### Overview of the calculated volume per atom and lattice thermal conductivity at 300 K of crystals that contain sulfur

For 12 crystals that contain sulfur, the volume per atom and lattice thermal conductivity at 300 K were calculated with PET-OMat-S+D3(BJ). The calculations were performed with UPET, and the results are collected in the table. The calculations do not establish that each of these crystals can be made, and several are known only as hypothetical structures.

| crystal | structure | volume per atom (Å³) | lattice thermal conductivity at 300 K (W/(m K)) |
|---|---|---|---|
| Zn2CdSe2S | Imm2 | 23.43 | 8.8 |
| LaSCl | P4/nmm | 23.11 | 3.3 |
| MgS | P6_3mc | 22.25 | 21.5 |
| MgZn3SeS3 | R3m | 20.92 | 14.3 |
| CuInS2 | I-42d | 20.90 | 8.5 |
| LiZnPS4 | I-4 | 20.51 | 3.8 |
| ZnS | P6_3mc | 19.47 | 33.5 |
| ZnS | R3m | 19.47 | 33.5 |
| La2SO2 | P-3m1 | 19.41 | 10.9 |
| BaCu2S2 | I4/mmm | 18.45 | 2.1 |
| ZnAl2S4 | spinel | 17.69 | 13.1 |
| Y2SO2 | P-3m1 | 16.19 | 15.2 |

When the crystals are compared by lattice thermal conductivity at 300 K, no consistent trend in the volume per atom is observed.